This table holds calculated density, formation energy and volume per atom for 9 crystals that contain nickel, obtained with PET-OMat-S in UPET.

```
crystal           density (g/cm³)  formation energy (eV/atom)  volume per atom (Å³)
NiSb (rock salt)             8.25                      0.0122                  18.2
CoNi5Cu2 (Pm)                9.05                      0.0287                  11.0
V4Ni4N (Imm2)                7.33                     -0.1443                  11.4
Fe3NiPdPt (Pmm2)            11.20                     -0.1098                  13.0
FeNi (C2)                    8.46                     -0.0137                  11.2
Co4NiRh (P3m1)               9.51                      0.0552                  11.6
In2CoNiBi2 (R3m)             9.59                      0.0575                  22.1
MnNi (R-3m)                  8.78                      0.0559                  10.7
NiCuSb2 (P-3m1)              8.11                     -0.1457                  18.7
```

For volume per atom, the extremes were In2CoNiBi2 at 22.1 Å³ and MnNi at 10.7 Å³. We saw no clear link between the formation energy and the volume per atom of these crystals.